# Computed density and volume per atom for a set of crystals of space group Fmm2

The table lists the density and volume per atom of 16 crystals of space group Fmm2, calculated with MACE-MPA-0 in MACE 0.3.16.

| crystal | density (g/cm³) | volume per atom (Å³) |
|---|---|---|
| Ta5V3N8 | 11.9 | 10.2 |
| MnFeNi | 8.2 | 11.4 |
| Fe3Ni4Ir2 | 11.9 | 12.2 |
| TiWMoSi6 | 6.8 | 13.5 |
| Al3Cu2Ru | 6.2 | 13.9 |
| La3Lu3Ga2O10 | 8.0 | 14.2 |
| TiTa3Zn2Si2 | 10.6 | 15.3 |
| Si2GeSn2C3 | 5.3 | 15.7 |
| Ta2W2Mo | 16.3 | 16.8 |
| ZrSi3O8 | 2.0 | 21.0 |
| Ga2Ag2SeS3 | 4.8 | 23.0 |
| FeCu2SnSe4 | 5.4 | 23.6 |
| Ga2Ag2TeSe3 | 5.5 | 27.1 |
| SiSnS4 | 2.6 | 29.8 |
| Mg2Zn2Te3Se | 4.4 | 30.3 |
| In2CdTe2Se2 | 5.3 | 33.9 |

No crystal in the table exceeds Ta2W2Mo in density (16.3 g/cm³), and none falls below ZrSi3O8 (2.0 g/cm³). A higher density mostly goes with a smaller volume per atom in these crystals. A deviation: Ta2W2Mo has density 16.3 g/cm³ and volume per atom 16.8 Å³, while TiWMoSi6 has density 6.8 g/cm³ and volume per atom 13.5 Å³. Although the density of Ta2W2Mo is higher, its volume per atom is larger. Density is the mean atomic mass divided by the volume per atom. For Ta2W2Mo the mean atomic mass is 165.1 u, for TiWMoSi6 it is 55.1 u. This difference outweighs the larger volume per atom of Ta2W2Mo, so Ta2W2Mo is the denser crystal. The tendency also fails for In2CdTe2Se2 relative to ZrSi3O8. With a higher density (5.3 g/cm³ against 2.0 g/cm³), In2CdTe2Se2 has a volume per atom of 33.9 Å³, which is larger than the 21.0 Å³ of ZrSi3O8. The crystal In2CdTe2Se2 has the larger volume per atom, yet it is the denser of the two. This follows from the heavier atoms of In2CdTe2Se2: their mean mass is 107.9 u, against 25.3 u for ZrSi3O8. Crystals that contain tantalum (3 in the table) average 12.9 g/cm³ in density, against 5.9 g/cm³ for the others.